# Distance to the site's neighbours and change in volume per atom for a set of point defects in crystals that contain carbon

For 11 point defects in crystals that contain carbon, the distance to the site's neighbours and change in volume per atom were calculated with PBEsol using SIESTA. The results are given below.

```
crystal   crystal structure                                              defect  mean distance to neighbours (Å)  change in volume (%)
Hf2Al4C5               R-3m                                               20% N                            2.303                 -1.44
V2InC              P6_3/mmc  12.5% Cl, +1.5% biaxial strain in the (0001) plane                            2.200                  1.02
Zr4Al2CN              P-3m1                           P-doped, cell of 32 atoms                            2.428                  2.02
Y3InC                 Pm-3m                                               25% N                            2.422                 -1.61
SiC                     R3m                                            4.76% Al                            1.988                  0.77
Si2C3                  R-3m                                             5.56% B                            1.898                  1.31
Ge3C2                    Cm                                             12.5% B                            1.844                  1.04
Mo2C                   Pbcn                                               25% B                            2.142                  1.13
Sc2C              CdI2 type                                              25% Ge                            2.555                  9.61
Zr2InC             P6_3/mmc    12.5% Mg, −3% biaxial strain in the (0001) plane                            3.208                  0.53
CdCO             I2_12_12_1                           N-doped, cell of 24 atoms                            1.527                 -2.89
```

No consistent relation between the distance to the site's neighbours and the change in volume per atom is apparent here. Crystals that contain indium, 3 in number, average a distance to the site's neighbours of 2.610 Å. The rest average 2.086 Å.